The table below collects the band gaps for 8 crystals that contain nitrogen, computed with PBEsol0 in VASP 6.6.1. Just so it's clear where the structures come from, they had been relaxed with PBE beforehand, not with the method used for these values. Mean atomic mass is different: there is no calculation behind it, just the chemical formula.

| crystal | band gap (eV) | mean atomic mass (u) |
|---|---|---|
| CdSiSbN (P3m1) | 0.8 | 69.1 |
| B6As2PN3 (P31m) | 1.6 | 24.0 |
| YScN2 (P4/mmm) | 1.6 | 40.5 |
| Y2GaN3 (P3m1) | 2.2 | 48.3 |
| B3PN2 (Imm2) | 2.3 | 15.2 |
| Al7BN8 (Pm) | 5.9 | 19.5 |
| AlN (wurtzite) | 6.1 | 20.5 |
| Si2N2O (Cmc2_1) | 7.0 | 20.0 |

As a rough rule in this table, a larger band gap goes along with a lower mean atomic mass, with some exceptions. Take AlN and B3PN2, though. The band gap of AlN is larger, 6.1 eV to 2.3 eV, but its mean atomic mass, at 20.5 u, is higher than the 15.2 u of B3PN2. Of all the crystals here, Si2N2O gives the largest band gap, 7.0 eV, and CdSiSbN the smallest band gap, 0.8 eV.